Crystals of space group P3m1: volume per atom and density

Here you find calculated volume per atom and density for 11 crystals of space group P3m1. The method is PBEsol, and the program is Quantum ESPRESSO. No calculation is needed for the mean atomic mass. The formula gives it.

| crystal | volume per atom (Å³) | density (g/cm³) | mean atomic mass (u) |
|---|---|---|---|
| ZnBeS2 | 16.7 | 3.5 | 34.63 |
| AlBSbP | 19.3 | 4.1 | 47.63 |
| Zn2SO | 15.3 | 4.9 | 44.70 |
| Ga2PN | 15.5 | 4.9 | 46.11 |
| MgZnCd2O4 | 14.0 | 5.6 | 47.31 |
| BaGaGeH | 20.6 | 5.7 | 70.17 |
| AlIn5N6 | 14.6 | 6.5 | 57.09 |
| Al4Ni3Cu2Ir | 13.5 | 7.4 | 60.33 |
| Ti2TaSiC2 | 12.0 | 7.6 | 54.80 |
| Ta2Cu3Ag | 14.7 | 12.5 | 110.07 |
| Co3PdPt2 | 13.0 | 14.4 | 112.23 |

Of all crystals in the table, BaGaGeH has the largest volume per atom (20.6 Å³). Ti2TaSiC2 has the smallest volume per atom (12.0 Å³). Crystals with a larger volume per atom tend to have a lower density. The trend is not strict. For BaGaGeH the volume per atom is 20.6 Å³, for Zn2SO it is 15.3 Å³. So BaGaGeH has the larger volume per atom. But the density of BaGaGeH (5.7 g/cm³) is higher than that of Zn2SO (4.9 g/cm³). Here the volume per atom does not decide the result. BaGaGeH has more of it, yet it is the denser crystal. Its atoms weigh 70.17 u on average, those of Zn2SO only 44.70 u. Since density is mean atomic mass over volume per atom, that is the reason.